The following values of maximum atomic spin moment and mean nearest-neighbour distance for 8 crystals of the CsCl type are calculated, not measured. The calculations used rev-vdW-DF2 as implemented in VASP.

```
crystal	max. spin moment of an atom (μB)	mean nearest-neighbour distance (Å)
FePd	3.03	2.617
FePt	2.96	2.628
FeCo	2.72	2.441
FeNi	2.69	2.447
VCo	1.18	2.490
CoGe	0.77	2.529
HfCo	0.44	2.705
BeCo	0.35	2.234
```

Knowing the maximum atomic spin moment of a crystal in this set gives little indication of its mean nearest-neighbour distance. HfCo has the largest mean nearest-neighbour distance in the table, at 2.705 Å, while BeCo has the smallest, at 2.234 Å. Going down the group for one element, as in FeNi 2.447 Å, FePd 2.617 Å, FePt 2.628 Å, the mean nearest-neighbour distance grows with each step.